Minimum direct gap, mean nearest-neighbour distance, ionisation energy and surface energy of films that contain selenium

This memo covers 9 films that contain selenium. For each one the table gives the minimum direct gap, mean nearest-neighbour distance, ionisation energy and surface energy, calculated with LDA in Quantum ESPRESSO 7.5.

```
crystal           crystal structure    film  minimum direct gap (eV)  mean nearest-neighbour distance (Å)  ionisation energy (eV)  surface energy (J/m²)
Zn5Se2S3(11-20)                 R3m   3.8 Å                    2.704                                2.251                    6.12                   0.47
MgHgSe2(11-20)                 P3m1   8.5 Å                    1.391                                2.527                    5.98                   0.38
CdHgSeS(11-20)                 P3m1   4.2 Å                    1.727                                2.453                    5.88                   0.32
ZnCdSe2(11-20)                  R3m   6.1 Å                    1.571                                2.424                    5.80                   0.47
Zn3Hg2Te4Se(010)               Imm2   8.7 Å                    0.783                                2.576                    5.05                   0.34
Pb2TeSe(11-20)                 R-3m   4.4 Å                    1.236                                2.841                    4.92                   0.35
Pb5SeS4(100)                 I4/mmm   8.3 Å                    1.126                                2.726                    4.75                   0.44
Pb2SeS(110)                  P4/mmm  11.9 Å                    0.878                                2.763                    4.57                   0.32
K2Se(111)              antifluorite  17.2 Å                    2.135                                3.218                    3.61                   0.22
```

Mean nearest-neighbour distance and surface energy broadly move in opposite directions. Most crystals with a larger mean nearest-neighbour distance have a lower surface energy. I find that Pb5SeS4(100) and CdHgSeS(11-20) break the tendency. Pb5SeS4(100) has the larger mean nearest-neighbour distance (2.726 Å to 2.453 Å), while its surface energy, 0.44 J/m², is higher than that of CdHgSeS(11-20), 0.32 J/m².

I split the table into the 3 crystals that contain zinc and the remainder. The mean surface energy is 0.43 J/m² in the first group and 0.34 J/m² in the second. I compared CdHgSeS(11-20) and ZnCdSe2(11-20): the mean nearest-neighbour distance is 2.453 Å for CdHgSeS(11-20) and 2.424 Å for ZnCdSe2(11-20), nearly equal, while the surface energy is 0.32 J/m² for CdHgSeS(11-20) and 0.47 J/m² for ZnCdSe2(11-20).